## Table of lattice parameter c and mean nearest-neighbour distance for crystals of space group R3 that contain bismuth

Using UPET with PET-MAD-S 1.6, I obtained lattice parameter c and mean nearest-neighbour distance for 13 crystals of space group R3 that contain bismuth. These are listed in the table. I did not calculate the mean atomic mass. It is taken from the formula of each crystal.

```
crystal      c (Å)  mean nearest-neighbour distance (Å)  mean atomic mass (u)
InAu4Bi      13.66                               2.8765                 185.3
Pt4Bi7Sb     11.77                               2.7650                 197.1
Pd4Bi4Te3Se  11.63                               2.7516                 143.6
PtBiSb       11.51                               2.7295                 175.3
Pd4Bi4TeSe3  11.30                               2.7073                 135.5
LiPb2BiO6    14.53                               2.1636                  72.6
GaIn2BiO6    14.31                               2.0727                  60.4
ScTiBi2O6    13.92                               2.0620                  60.7
Sc2AlBiO6    13.76                               2.0071                  42.2
Na2VBiO6     15.46                               1.9936                  40.2
Li2NbBiO6    14.03                               1.9640                  41.2
NaLiVBiO6    14.79                               1.9357                  38.6
Li2VBiO6     14.04                               1.9112                  37.0
```

The mean atomic mass and the lattice parameter c tend to move in opposite directions: a higher mean atomic mass usually comes with a smaller lattice parameter c. InAu4Bi and Pd4Bi4TeSe3 are an exception. InAu4Bi has the higher mean atomic mass (185.3 u against 135.5 u). Yet its lattice parameter c is larger, at 13.66 Å against 11.30 Å. The largest value of lattice parameter c in this set, 15.46 Å, is that of Na2VBiO6. The smallest, 11.30 Å, is that of Pd4Bi4TeSe3. The 8 crystals that contain oxygen have a mean lattice parameter c of 14.36 Å. The others have a mean of 11.97 Å.